## Minimum direct gap, mean nearest-neighbour distance and effective hole mass across crystals of space group R3m

This table gives minimum direct gap, mean nearest-neighbour distance and effective hole mass for 20 crystals of space group R3m. Calculations done in the unnamed code at the PBEsol level.

```
crystal      minimum direct gap (eV)  mean nearest-neighbour distance (Å)  hole mass (mₑ)
MgCd4Te4Se                       0.5                                 2.75            0.19
Cd2SeS                           0.6                                 2.55            0.21
Cd5Se2S3                         0.6                                 2.54            0.23
Al7SbAs6                         0.8                                 2.47            0.28
SrCaPt3O8                        0.9                                 2.07            2.60
Al4HgAs4Se                       1.0                                 2.46            0.24
Y2Al2InN5                        1.3                                 2.24            0.63
ZnSe                             1.3                                 2.44            0.26
YSc3InN5                         1.3                                 2.27            0.40
Ga5AsP4                          1.3                                 2.36            0.19
Zn3AlInO6                        1.3                                 1.95            1.06
Zn5Cd2S7                         1.4                                 2.34            0.52
Mg2BeCd2Te5                      1.4                                 2.68            0.28
ZnPbSeS                          1.4                                 2.49            0.61
Mg2Zn3Se5                        1.5                                 2.47            0.34
LaN3O6                           2.3                                 1.38            2.67
BaCaTi2O6                        2.3                                 2.01            1.33
Mg5Se2S3                         2.6                                 2.47            0.73
HfTiPb2O6                        2.7                                 2.06            0.62
KBrO3                            3.6                                 1.91            1.36
```

Where the mean nearest-neighbour distance is larger, the effective hole mass is mostly smaller. Mg2BeCd2Te5 is an exception with respect to Ga5AsP4. Its mean nearest-neighbour distance is larger (2.68 Å against 2.36 Å), but its effective hole mass is larger (0.28 mₑ against 0.19 mₑ). ZnPbSeS also goes against the trend when compared with ZnSe. Its mean nearest-neighbour distance is larger (2.49 Å vs. 2.44 Å). Yet its effective hole mass is larger (0.61 mₑ vs. 0.26 mₑ). SrCaPt3O8 and HfTiPb2O6 have nearly the same mean nearest-neighbour distance (2.07 Å and 2.06 Å). Their effective hole masses differ clearly: 2.60 mₑ and 0.62 mₑ. Average effective hole mass: 1.61 mₑ over the 6 crystals that contain oxygen, 0.36 mₑ over all others.